**Films with (11-20) faces: minimum direct gap and electron affinity**

The table lists minimum direct gap and electron affinity for 16 films with (11-20) faces, calculated with WC in SIESTA. All crystal structures come from a prior relaxation with PBE.

| crystal | crystal structure | film | minimum direct gap (eV) | electron affinity (eV) |
|---|---|---|---|---|
| BaPbSeS(11-20) | R3m | 9.0 Å | 2.15 | 1.855 |
| BN(11-20) | wurtzite | 6.4 Å | 3.94 | 2.959 |
| Li2TaNbO6(11-20) | R-3 | 5.2 Å | 3.52 | 3.092 |
| MgZnO2(11-20) | P3m1 | 9.9 Å | 2.09 | 3.459 |
| In2SbP(11-20) | P3m1 | 4.4 Å | 1.67 | 3.498 |
| Mg3HgSeS3(11-20) | P3m1 | 8.3 Å | 2.24 | 3.730 |
| ZnCdTe2(11-20) | P3m1 | 11.3 Å | 1.61 | 3.746 |
| CdZnS2(11-20) | R3m | 6.0 Å | 2.22 | 3.801 |
| Sn2Pb3SeS4(11-20) | R3m | 6.4 Å | 0.71 | 3.814 |
| AlBSbAs(11-20) | R3m | 3.9 Å | 1.19 | 3.939 |
| Ga2AsP(11-20) | R3m | 8.0 Å | 1.63 | 3.953 |
| InCuSeS(11-20) | P3m1 | 4.0 Å | 1.15 | 4.045 |
| GaBP2(11-20) | P3m1 | 8.8 Å | 1.08 | 4.303 |
| AgBiAsI(11-20) | P3m1 | 8.5 Å | 0.71 | 4.617 |
| Ba2ScTaS6(11-20) | R-3 | 14.1 Å | 0.88 | 4.958 |
| GaAlP2(11-20) | R3m | 5.8 Å | 0.46 | 4.967 |

In most cases, the larger the electron affinity, the smaller the minimum direct gap. CdZnS2(11-20) and In2SbP(11-20) depart from this. The electron affinity of CdZnS2(11-20) is larger (3.801 eV against 3.498 eV), but its minimum direct gap is larger (2.22 eV against 1.67 eV). The electron affinity of CdZnS2(11-20) (3.801 eV) is close to that of Sn2Pb3SeS4(11-20) (3.814 eV). Their minimum direct gaps differ clearly: 2.22 eV against 0.71 eV.